## Computed lattice parameter a and minimum optical phonon frequency for crystals with the Heusler structure

The following table gives the lattice parameter a and minimum optical phonon frequency for 16 crystals with the Heusler structure. Every entry is the result of a PBEsol calculation performed with SIESTA.

<table>
<tr><th>crystal</th><th>a (Å)</th><th>min. optical phonon at Γ (cm⁻¹)</th></tr>
<tr><td>CsLi2Sb</td><td>7.5956</td><td>68.4</td></tr>
<tr><td>RbLi2Sb</td><td>7.3544</td><td>91.8</td></tr>
<tr><td>NaLi2Sb</td><td>6.7892</td><td>142.7</td></tr>
<tr><td>MgInAg2</td><td>6.6705</td><td>92.5</td></tr>
<tr><td>ScCdAg2</td><td>6.6390</td><td>107.7</td></tr>
<tr><td>Li2InCd</td><td>6.5772</td><td>99.8</td></tr>
<tr><td>ScGa2Au</td><td>6.4920</td><td>104.8</td></tr>
<tr><td>MgInPd2</td><td>6.4217</td><td>111.5</td></tr>
<tr><td>Li2CuSb</td><td>6.2529</td><td>81.7</td></tr>
<tr><td>TiNbRu2</td><td>6.2035</td><td>177.5</td></tr>
<tr><td>MgInNi2</td><td>6.1220</td><td>138.7</td></tr>
<tr><td>NiCu2Pb</td><td>6.1176</td><td>108.5</td></tr>
<tr><td>LiGa2Pt</td><td>6.1128</td><td>127.6</td></tr>
<tr><td>ScZn2Ni</td><td>6.0510</td><td>166.1</td></tr>
<tr><td>TaAlFe2</td><td>5.8631</td><td>212.9</td></tr>
<tr><td>AlNi2W</td><td>5.8614</td><td>176.4</td></tr>
</table>

There is a tendency, though not a strict one, for the minimum optical phonon frequency to decrease as the lattice parameter a increases. A counterexample: NaLi2Sb (lattice parameter a 6.7892 Å, minimum optical phonon frequency 142.7 cm⁻¹) and Li2CuSb (lattice parameter a 6.2529 Å, minimum optical phonon frequency 81.7 cm⁻¹). The lattice parameter a of NaLi2Sb is larger, yet its minimum optical phonon frequency is higher. Li2CuSb and TiNbRu2 have nearly the same lattice parameter a, 6.2529 Å and 6.2035 Å, but clearly different minimum optical phonon frequencies: 81.7 cm⁻¹ and 177.5 cm⁻¹. Of the crystals in the table, CsLi2Sb has the largest lattice parameter a, 7.5956 Å, and AlNi2W the smallest, 5.8614 Å.